The table below lists the formation energy and minimum direct gap of 19 crystals that contain arsenic, calculated with LDA in Quantum ESPRESSO 7.5.

| crystal | formation energy (eV/atom) | minimum direct gap (eV) |
|---|---|---|
| Y2AsN (P3m1) | -1.2204 | 1.32 |
| BaZn2AsP (P3m1) | -0.6574 | 0.45 |
| Al4AsP3 (R3m) | -0.5643 | 2.12 |
| Al2AsP (R3m) | -0.5287 | 2.12 |
| Al6As5P (P3m1) | -0.4856 | 1.96 |
| Al2Ga3As2P3 (R3m) | -0.4297 | 1.19 |
| Al3Ga2As5 (R3m) | -0.4055 | 1.03 |
| Al3Ga5As5P3 (P3m1) | -0.3952 | 0.86 |
| Al4SbAs2P (R3m) | -0.3794 | 0.70 |
| AlInAsP (Pm) | -0.3467 | 0.94 |
| Ga5As4P (I-4) | -0.3332 | 0.73 |
| Al2In3AsP4 (R3m) | -0.3313 | 0.76 |
| AlGa6InAs6P2 (Cm) | -0.3219 | 0.55 |
| Ga5InAs3P3 (P3m1) | -0.2999 | 0.19 |
| B6AsP2N3 (P31m) | -0.2957 | 0.29 |
| Al2SbAs (R3m) | -0.2721 | 0.48 |
| AlIn4As2P3 (R3m) | -0.2492 | 0.36 |
| Ga3SbAsP (Imm2) | -0.2341 | 0.29 |
| B3AsPN (P3m1) | -0.1348 | 0.39 |

The highest formation energy here is that of B3AsPN, -0.1348 eV/atom, and the lowest is found for Y2AsN, -1.2204 eV/atom. If the crystals are compared in pairs, the one with the higher formation energy usually has the smaller minimum direct gap. Compare AlInAsP with BaZn2AsP: AlInAsP has the higher formation energy (-0.3467 eV/atom against -0.6574 eV/atom) but the larger minimum direct gap (0.94 eV against 0.45 eV). For the 16 crystals that contain phosphorus, the mean formation energy comes to -0.3742 eV/atom. For all other crystals it is -0.6327 eV/atom.